# Debye temperature, Young's modulus, Poisson's ratio and volume per atom for crystals that contain aluminium

This memo covers 10 crystals that contain aluminium. Their Debye temperature, Young's modulus, Poisson's ratio and volume per atom were calculated with UPET 0.3.1 using PET-OMat-S, and the results are tabulated below.

```
crystal        structure  elastic Debye temperature (K)  Young's modulus (GPa)  Poisson's ratio  volume per atom (Å³)
AlGaSe3               Cc                         198.66                   33.7            0.249                26.219
AlInCoNi          I4/mmm                         312.90                  107.2            0.372                13.736
Hf8AlGe3            P422                         322.22                  202.2            0.235                19.617
Al2Ga5InSb2P6       Fmm2                         347.96                   95.1            0.254                23.597
La2ScAlO6             Pm                         388.71                  105.5            0.302                15.525
AlCo2Mo             Cmmm                         400.91                  167.5            0.360                12.536
Al5As4P             Imm2                         405.51                  102.7            0.256                22.976
Al5In4Ni6             R3                         412.44                  163.5            0.258                15.717
Al2FeCo3           P-3m1                         559.30                  252.9            0.267                11.572
AlGaFe4O8          F-43m                         563.13                  179.8            0.291                10.571
```

Crystals whose volume per atom is larger mostly show a lower Poisson's ratio. Compare AlInCoNi with AlGaFe4O8: volume per atom 13.736 Å³ against 10.571 Å³, Poisson's ratio 0.372 against 0.291. Here the larger volume per atom comes with a higher Poisson's ratio, contrary to the tendency. Al2Ga5InSb2P6 and Hf8AlGe3 are a further exception: Al2Ga5InSb2P6 has the larger volume per atom (23.597 Å³ against 19.617 Å³), yet its Poisson's ratio, at 0.254, is higher than that of Hf8AlGe3 at 0.235. At the top of the range for Poisson's ratio is AlInCoNi, with 0.372. At the bottom is Hf8AlGe3, with 0.235.